### Films with (001) faces: electron affinity, ionisation energy and minimum direct gap

Below are the electron affinity, ionisation energy and minimum direct gap of 12 films with (001) faces. We calculated them with PBEsol, using Quantum ESPRESSO.

| crystal | crystal structure | film | electron affinity (eV) | ionisation energy (eV) | minimum direct gap (eV) |
|---|---|---|---|---|---|
| SiGeO4(001) | P2_1 | 14.0 Å | 5.407 | 8.063 | 2.665 |
| Ti3SeO5(001) | – | 14 Å, Se at the surface | 5.083 | 6.659 | 1.897 |
| Ag2CO3(001) | P2_1/m | 4.9 Å | 4.341 | 5.807 | 1.944 |
| TiGeO4(001) | P-42_1m | 17.6 Å | 4.249 | 5.747 | 1.497 |
| TiO2(001) | P4_2/mnm | 7.4 Å | 4.100 | 5.702 | 1.690 |
| Si(001) | diamond | 5.4 Å, H-capped | 3.453 | 5.366 | 1.933 |
| Al2SiO5(001) | Cmcm | 13.6 Å | 2.913 | 7.839 | 4.953 |
| Sc3Al2N5(001) | Immm | 7.6 Å | 2.894 | 3.175 | 0.281 |
| TeO2(001) | P4_32_12 | 7.4 Å | 2.823 | 6.221 | 3.398 |
| ScAlN2(001) | I4_1/amd | 4.2 Å | 2.598 | 3.690 | 1.093 |
| Li4NF(001) | I4_1/a | 4.9 Å | 1.709 | 2.540 | 0.831 |
| YNbO4(001) | P2_1 | 5.3 Å | 1.286 | 3.621 | 2.623 |

On the whole, a crystal with a higher ionisation energy also has a larger minimum direct gap. This is a tendency, not a law. TiGeO4(001) is an exception. Its ionisation energy is higher than that of YNbO4(001) (5.747 eV against 3.621 eV). Yet its minimum direct gap is smaller: 1.497 eV against 2.623 eV. The same happens with Ti3SeO5(001) and Ag2CO3(001). Of the two, Ti3SeO5(001) has the higher ionisation energy: 6.659 eV as against 5.807 eV. But the minimum direct gap of Ti3SeO5(001) is smaller than that of Ag2CO3(001), at 1.897 eV as against 1.944 eV. The largest minimum direct gap belongs to Al2SiO5(001), with 4.953 eV. The smallest minimum direct gap belongs to Sc3Al2N5(001), with 0.281 eV. The mean minimum direct gap is 0.735 eV for the 3 crystals that contain nitrogen, and 2.511 eV for the rest.